Calculated band gap and electron affinity for sheets that contain selenium

The table below lists band gap and electron affinity for 12 sheets that contain selenium. All values were calculated with r2SCAN in GPAW. Geometry relaxation was done with a different method, r2SCAN+D3(BJ), before these calculations.

```
crystal,form,band gap (eV),electron affinity (eV)
Pt2SnSe4S2,2 layers,1.47,4.555
Hf2TeSeS2,2 layers,0.30,4.897
NbSeSBr2,single layer,1.48,4.337
Sn4TeSe4S3,single layer,1.02,5.246
HfSe2,2 layers,0.91,4.972
SnSe2,"parallel, Se over Sn",0.88,5.426
InSe,2 layers,1.49,4.420
MoTeSe,4 layers,0.62,4.486
AlSe,4 layers,1.65,3.925
GaSe,3 layers,1.88,3.689
BiSbTe2Se,single layer,0.93,4.354
Bi2Se3,3 layers,0.72,5.043
```

Crystals with a larger band gap mostly have a smaller electron affinity. An exception: Sn4TeSe4S3 has a larger band gap than MoTeSe (1.02 eV, 0.62 eV), but a larger electron affinity (5.246 eV, 4.486 eV). Compare also SnSe2 with Hf2TeSeS2. The band gap is larger for SnSe2 (0.88 eV) than for Hf2TeSeS2 (0.30 eV). The electron affinity does not follow. It is larger for SnSe2 (5.426 eV) than for Hf2TeSeS2 (4.897 eV). The electron affinity of SnSe2 is the largest in the set (5.426 eV). The electron affinity of GaSe is the smallest (3.689 eV).